The table lists the mean nearest-neighbour distance, surface energy and band gap of 8 films that contain lead, calculated with PBEsol in the unnamed code.

```
crystal             crystal structure    film  mean nearest-neighbour distance (Å)  surface energy (J/m²)  band gap (eV)
Ti4HgPbC2(11-20)                P-6m2   4.7 Å                                 2.25                  2.149            0.0
Si3Ge6SnPb2(10-10)               P31m  12.4 Å                                 2.49                  0.581            0.0
SnPb3(0001)                  P6_3/mmc  14.1 Å                                 3.28                  0.434            0.0
CdPb3Te4(11-20)                  R-3m   6.7 Å                                 2.94                  0.429            0.3
WPbO4(001)                     I4_1/a  14.9 Å                                 1.92                  0.305            3.0
Pb5Te3Se2(11-20)                 R-3m   4.5 Å                                 2.92                  0.264            1.2
Sn2Pb3Te4Se(100)                 I4mm   4.5 Å                                 2.94                  0.253            0.9
PbS(001)                    rock salt   5.9 Å                                 2.66                  0.175            1.5
```

Splitting the table, the 3 crystals that contain tin give a mean band gap of 0.3 eV and the others a mean of 1.2 eV. Ranked by surface energy, the crystals largely fall in the reverse order in band gap, but the match is not exact. WPbO4(001) is an exception to this: its surface energy is higher than that of Sn2Pb3Te4Se(100) (0.305 J/m² against 0.253 J/m²), yet its band gap is larger (3.0 eV against 0.9 eV).